# Calculated surface energy, density of states near the Fermi level and net spin moment per atom of films with (001) faces that contain palladium

The following 7 films with (001) faces that contain palladium are shown with surface energy, density of states near the Fermi level and net spin moment per atom. The calculations used PBEsol and were run in GPAW.

```
crystal          crystal structure    film  surface energy (J/m²)  DOS within 0.2 eV of the Fermi level (states/eV per atom)  net moment per atom (μB)
Ni3Pd2(001)                   Immm  13.3 Å                  1.928                                                       1.67                     0.562
Ni4Pd(001)                    C2/m  15.9 Å                  2.803                                                       1.68                     0.615
CoPd(001)                     C2/m   4.4 Å                  2.119                                                       1.23                     1.189
Co3Pd2(001)                   C2/m   8.2 Å                  2.304                                                       1.16                     1.251
Mn2AgPdAs2(001)              P-4m2  19.5 Å                  0.742                                                       0.50                     1.394
FeCo2Pd2(001)                 C2/m  10.4 Å                  2.218                                                       0.95                     1.434
Fe2CoPd(001)                  Cmcm   4.0 Å                  2.100                                                       0.95                     2.039
```

In general, the higher the density of states near the Fermi level, the smaller the net spin moment per atom. Fe2CoPd(001) and Mn2AgPdAs2(001) go against this. The density of states near the Fermi level of Fe2CoPd(001) is higher, 0.95 states/eV per atom against 0.50 states/eV per atom. Yet its net spin moment per atom is larger, 2.039 μB against 1.394 μB. The 4 crystals that contain cobalt have a mean net spin moment per atom of 1.478 μB. The rest average 0.857 μB. The net spin moment per atom is largest for Fe2CoPd(001) (2.039 μB) and smallest for Ni3Pd2(001) (0.562 μB).